Mean nearest-neighbour distance, surface energy and band gap computed for films with (11-20) faces

Calculated values of mean nearest-neighbour distance, surface energy and band gap for 15 films with (11-20) faces follow. Method: PBEsol, program: unnamed code.

| crystal | crystal structure | film | mean nearest-neighbour distance (Å) | surface energy (J/m²) | band gap (eV) |
|---|---|---|---|---|---|
| Be2CdHgS4(11-20) | P3m1 | 7.5 Å | 2.200 | 0.2 | 1.83 |
| Zn2Cd2SeS3(11-20) | R3m | 8.0 Å | 2.364 | 0.4 | 1.80 |
| Sr2ScBiO6(11-20) | R-3 | 8.7 Å | 2.102 | 1.1 | 1.16 |
| ZnCd2HgO4(11-20) | P3m1 | 5.2 Å | 1.999 | 0.6 | 1.01 |
| SnPb4Se5(11-20) | R-3m | 8.6 Å | 2.827 | 0.4 | 0.79 |
| Si3Ge4C(11-20) | R3m | 3.7 Å | 2.169 | 0.6 | 0.60 |
| K2PtC2(11-20) | P-3m1 | 7.6 Å | 2.022 | 0.4 | 0.34 |
| NbGe2(11-20) | P6_222 | 5.8 Å | 2.619 | 2.0 | 0.00 |
| TiWPC(11-20) | R3m | 6.3 Å | 2.161 | 2.4 | 0.00 |
| HfMoN2(11-20) | P-6m2 | 4.5 Å | 2.033 | 1.8 | 0.00 |
| V6Mo(11-20) | R-3 | 11.1 Å | 2.472 | 3.1 | 0.00 |
| Y4InAgHg2(11-20) | R-3m | 12.9 Å | 3.083 | 1.0 | 0.00 |
| AuPt(11-20) | WC type | 9.7 Å | 2.686 | 1.6 | 0.00 |
| RuW(11-20) | R-3m | 8.3 Å | 2.583 | 3.0 | 0.00 |
| ZrMoN2(11-20) | P-6m2 | 7.4 Å | 2.093 | 1.9 | 0.00 |

The surface energy ranges from 0.2 J/m² for Be2CdHgS4(11-20) to 3.1 J/m² for V6Mo(11-20). Where the band gap is larger, the surface energy is usually lower. Counterexample: Sr2ScBiO6(11-20), band gap 1.16 eV, surface energy 1.1 J/m², against K2PtC2(11-20), band gap 0.34 eV, surface energy 0.4 J/m². The band gap is larger for Sr2ScBiO6(11-20), the surface energy higher. For the remaining entries the mean surface energy is 1.6 J/m², against 0.4 J/m² for the 3 that contain cadmium.